Calculated elastic constant C33, mean nearest-neighbour distance, longitudinal speed of sound and elastic constant C12, crystals of space group P3m1

This data set holds 11 crystals of space group P3m1 with their elastic constant C33, mean nearest-neighbour distance, longitudinal speed of sound and elastic constant C12, all calculated with PET-OMAD-S using UPET 0.3.1.

\begin{tabular}{lrrrr}
\hline
crystal & C33 (GPa) & mean nearest-neighbour distance (Å) & longitudinal speed of sound (km/s) & C12 (GPa) \\
\hline
HfTiVN3 & 395.20 & 2.11 & 7.028 & 146.7 \\
HfMoN & 397.96 & 2.15 & 5.427 & 125.5 \\
Al2AsN & 198.30 & 2.05 & 6.149 & 82.1 \\
Ga2CS & 156.00 & 2.07 & 5.833 & 62.3 \\
Cd2Hg2SeS3 & 89.25 & 2.55 & 3.434 & 49.4 \\
Zn2Hg2TeS3 & 117.06 & 2.44 & 3.468 & 43.7 \\
Ga3As2P & 136.66 & 2.40 & 4.920 & 42.7 \\
Ga4SbAs3 & 127.33 & 2.48 & 4.358 & 40.0 \\
Ga3BiSbP & 101.50 & 2.52 & 3.741 & 35.1 \\
MgSnPbSe3 & 80.36 & 2.87 & 3.649 & 31.2 \\
Ca2Mg4Bi3P & 60.91 & 2.86 & 3.736 & 28.0 \\
\hline
\end{tabular}

The longitudinal speed of sound ranged from 3.434 km/s for Cd2Hg2SeS3 to 7.028 km/s for HfTiVN3. Where the longitudinal speed of sound was higher, the elastic constant C33 was mostly higher too. Al2AsN and HfMoN did not fit this. The longitudinal speed of sound of Al2AsN was higher (6.149 km/s against 5.427 km/s), but its elastic constant C33, 198.30 GPa, was lower than the 397.96 GPa of HfMoN. Ca2Mg4Bi3P compared with Cd2Hg2SeS3 is an exception too. Although the longitudinal speed of sound of Ca2Mg4Bi3P is higher (3.736 km/s against 3.434 km/s), its elastic constant C33 is lower: 60.91 GPa against 89.25 GPa. The 3 crystals that contain nitrogen had a mean longitudinal speed of sound of 6.201 km/s, the others one of 4.142 km/s.